Here are 8 point defects in crystals that contain oxygen. The columns show maximum atomic spin moment and maximum gap near the Fermi level. These are calculated values. The method is PBEsol, and the program is GPAW.

\begin{tabular}{lrrrr}
\hline
crystal & crystal structure & defect & max. spin moment of an atom (μB) & max. gap near the Fermi level (eV) \\
\hline
LuYTa2O8 & P2 & Hf-doped, cell of 24 atoms & 0.122 & 3.91 \\
LaCO & C2/m & B-doped, cell of 24 atoms & 0.126 & 1.65 \\
TaBO4 & I4\_1/amd & Cd-doped, cell of 36 atoms & 0.147 & 2.94 \\
LaYO3 & P3m1 & Zr-doped, cell of 30 atoms & 0.150 & 3.22 \\
LaNbO4 & I4\_1/a & Nb interstitial, cell of 25 atoms & 0.340 & 2.41 \\
CrBO3 & R-3c & Cr vacancy, cell of 39 atoms & 2.603 & 1.02 \\
Cr2O3 & R-3c & H interstitial, cell of 41 atoms & 2.795 & 0.91 \\
InFe3O6 & R3 & Fe vacancy (site 2 of 3), cell of 39 atoms & 3.732 & 0.24 \\
\hline
\end{tabular}

The Fe vacancy in InFe3O6 has the largest maximum atomic spin moment in the table, at 3.732 μB. Hf-doped LuYTa2O8 has the smallest, at 0.122 μB. Compare the maximum gap near the Fermi level with the maximum atomic spin moment. Crystals with a larger maximum gap near the Fermi level mostly have a smaller maximum atomic spin moment. This is a tendency, not a rule.

An exception is Zr-doped LaYO3 compared with B-doped LaCO. Its maximum gap near the Fermi level is larger: 3.22 eV versus 1.65 eV. Its maximum atomic spin moment is larger: 0.150 μB versus 0.126 μB. Consider the crystals that contain lanthanum. There are 3 of them. On average their maximum atomic spin moment is 0.205 μB, against 1.880 μB for the others.